Calculated work function, density of states near the Fermi level and net spin moment per atom of films that contain manganese

Listed below are work function, density of states near the Fermi level and net spin moment per atom of 9 films that contain manganese. Every value was calculated with PBEsol using VASP.

```
crystal            crystal structure                    film  work function (eV)  DOS within 0.2 eV of the Fermi level (states/eV per atom)  net moment per atom (μB)
Ta2MnB6(11-20)                     –  9 Å, Mn at the surface                5.39                                                       0.27                       0.3
MnGaNi2(100)                  I4/mmm                   3.7 Å                4.38                                                       0.58                       1.1
MnNiAs2(11-20)                     –  7 Å, Mn at the surface                4.79                                                       0.66                       0.6
SrMn2As2(11-20)                P-3m1                   7.9 Å                3.41                                                       0.67                       1.1
BaMn2AsP(101)                      –  7 Å, As at the surface                4.08                                                       0.79                       0.9
MnCo2WP2(100)                 Pmn2_1                   7.1 Å                4.84                                                       0.91                       0.4
MnCo2Ni2Pt2W(110)                  –   8 Å, W at the surface                5.27                                                       1.18                       0.8
VMnNiPd(110)                       –   8 Å, V at the surface                4.56                                                       1.22                       1.5
Mn3Ge(111)                Cu3Au type                   6.2 Å                4.72                                                       1.40                       1.3
```

With 1.5 μB, VMnNiPd(110) has the largest net spin moment per atom in the table, while Ta2MnB6(11-20) has the smallest, 0.3 μB. On the whole, the crystals with a larger net spin moment per atom are those with a smaller work function, with some exceptions. Against the trend, the work function of Mn3Ge(111) (4.72 eV) is larger than that of BaMn2AsP(101) (4.08 eV), even though the net spin moment per atom of Mn3Ge(111) is larger, 1.3 μB against 0.9 μB.